Computed formation energy and net spin moment per atom for a set of crystals of space group C2/m that contain oxygen

Calculations with PBE+U in VASP supply the formation energy and net spin moment per atom of the 8 crystals of space group C2/m that contain oxygen gathered in the following table.

```
crystal     formation energy (eV/atom)  net moment per atom (μB)
V4InTlO9                         -2.17                       0.3
Na3Ni2IrO6                       -1.52                       0.0
CsCoTe2O8                        -1.36                       0.0
Mn4ZnNiO8                        -1.73                       0.1
Li3NbCo4O8                       -1.97                       0.0
Mn2Sn4O9F2                       -2.04                       0.6
Li3V3ZnO8                        -2.30                       0.1
Li3Mn3O4F4                       -2.56                       0.9
```

In general, a larger net spin moment per atom goes with a lower formation energy, though not in every case. One exception is Mn2Sn4O9F2: its net spin moment per atom is larger than that of Li3V3ZnO8 (0.6 μB against 0.1 μB), yet its formation energy, -2.04 eV/atom, is higher than that of Li3V3ZnO8, -2.30 eV/atom. Among the 3 crystals that contain manganese, the mean net spin moment per atom is 0.5 μB, compared with 0.1 μB for the remaining ones.